Crystals that contain gallium: band gaps

Here we compare band gaps for 18 crystals that contain gallium. The values come from calculations with r2SCAN+rVV10, run in VASP. All structures come from an earlier relaxation with PBEsol. The formula fixes the mean atomic mass. It is not an output of the calculations. Not all of these crystals may be possible to make. The calculations do not settle this, and some exist only on paper.

```
crystal,structure,mean atomic mass (u),band gap (eV)
Al2GaIn3As3N3,Cm,61.24,0.000
GaIn3SbP3,Pm,78.61,0.000
TiGa3,I4/mmm,64.26,0.000
GaIn2BTe6,P-6m2,107.58,0.000
GaIn4Sb3P2,Cm,95.62,0.241
AlGaInSb3,P3m1,96.13,0.243
Ga4SbAs2P,Pmm2,72.68,0.702
AlGa2InAs4,Cm,72.62,0.851
GaInN2,R-3m,53.14,1.062
GaN,rock salt,41.87,1.112
GaFeO3,R3c,34.71,1.166
YScGaN3,Imm2,40.93,1.369
Ga6As3PN2,P1,58.51,1.393
Al2Ga2InN5,Cm,37.83,2.079
GaInO3,R3c,46.51,2.350
Al2GaInN4,P-42m,36.82,2.366
AlGa5N6,P3m1,38.30,2.554
ScGaO3,P6_3/mmc,32.54,2.749
```

A mean band gap of 2.088 eV holds for the 3 crystals that contain oxygen. The remaining crystals average 0.931 eV. Look at mean atomic mass and band gap side by side. A higher mean atomic mass usually comes with a smaller band gap. Take GaInO3 and GaFeO3. GaInO3 has the higher mean atomic mass, 46.51 u against 34.71 u. But its band gap is larger, 2.350 eV against 1.166 eV.